## Electron affinity, ionisation energy and band gap for a set of sheets that contain sulfur

We calculate the electron affinity, ionisation energy and band gap of 16 sheets that contain sulfur with LAK, using VASP, and collect the values in the table below. We use crystal structures that were relaxed beforehand with PBE.

\begin{tabular}{lrrr}
\hline
crystal & electron affinity (eV) & ionisation energy (eV) & band gap (eV) \\
\hline
HfSnS4 & 6.09 & 7.1 & 1.025 \\
InS & 4.35 & 6.7 & 2.384 \\
TiSn2S6 & 5.79 & 6.9 & 1.150 \\
Bi3Sb3Se8S & 4.68 & 5.8 & 1.085 \\
ZrSnS4 & 6.17 & 7.1 & 0.928 \\
MoS3 & 5.47 & 6.9 & 1.419 \\
ZrHf2TiS8 & 5.61 & 6.7 & 1.144 \\
ZrTiPt2S8 & 5.38 & 6.4 & 1.059 \\
Ge2SeS & 3.05 & 4.7 & 1.694 \\
BiSbSeS2 & 4.84 & 6.0 & 1.112 \\
TiSnS4 & 6.27 & 6.9 & 0.651 \\
Bi4Te3S3 & 4.78 & 5.7 & 0.900 \\
Sc4Se3S3 & 4.90 & 7.0 & 2.116 \\
ZrTiSn2S8 & 6.23 & 7.0 & 0.759 \\
Sn2Se3S & 5.23 & 6.5 & 1.298 \\
ZnS & 3.00 & 6.3 & 3.305 \\
\hline
\end{tabular}

The table shows a general tendency for the electron affinity to increase along with the ionisation energy, although not in every case. Compared with ZrHf2TiS8, Sc4Se3S3 has a higher ionisation energy, 7.0 eV against 6.7 eV, but an electron affinity that is smaller, 4.90 eV against 5.61 eV. For the crystals that contain bismuth, 3 in number, the mean ionisation energy is 5.8 eV, while the remaining crystals average 6.6 eV.